### Films that contain strontium, band gap, ionisation energy and electron affinity

The table below lists 13 films that contain strontium with their band gap, ionisation energy and electron affinity. All values were calculated with HSE06 in the unnamed plane-wave code. Before these calculations, all structures were relaxed with PBEsol.

```
crystal	crystal structure	film	band gap (eV)	ionisation energy (eV)	electron affinity (eV)
Sr2ZrHfO6(100)	I4/m	11.5 Å	5.3	6.952	1.632
SrTiO3(100)	I4/mcm	11.0 Å	4.1	7.283	3.214
SrCaTi2O6(100)	I-42m	8.1 Å	4.0	7.159	3.117
SrO2(100)	–	10 Å, O at the surface	4.0	5.106	1.109
Sr2SO3(100)	–	10 Å, S at the surface	3.2	5.953	2.704
BaSrCu2O3(100)	–	13 Å, Sr at the surface	3.2	4.878	1.713
Sr10N5Cl2F3(001)	–	13 Å, Cl at the surface	2.2	3.643	1.444
Sr10Br2N5F3(001)	–	13 Å, Br at the surface	2.1	4.285	2.175
Sr2Fe2Se2OF2(100)	I4/mmm	4.0 Å	1.8	5.112	3.276
Sr2NF(001)	–	13 Å, F at the surface	1.7	2.896	1.220
BaSrBiCl(110)	P4/mmm	9.9 Å	0.9	3.462	2.544
Sr2ZnAsP(100)	Cmc2_1	4.2 Å	0.9	3.049	2.194
Sr2Ca2Bi2O(100)	Imm2	9.6 Å	0.6	3.163	2.555
```

On the whole, a higher ionisation energy tends to come with a larger band gap. Sr2SO3(100) and SrO2(100) go against this tendency. With an ionisation energy of 5.953 eV, Sr2SO3(100) is above SrO2(100) (5.106 eV), while the band gap of Sr2SO3(100), 3.2 eV, is smaller than that of SrO2(100), 4.0 eV. The band gap is largest for Sr2ZrHfO6(100) (5.3 eV) and smallest for Sr2Ca2Bi2O(100) (0.6 eV).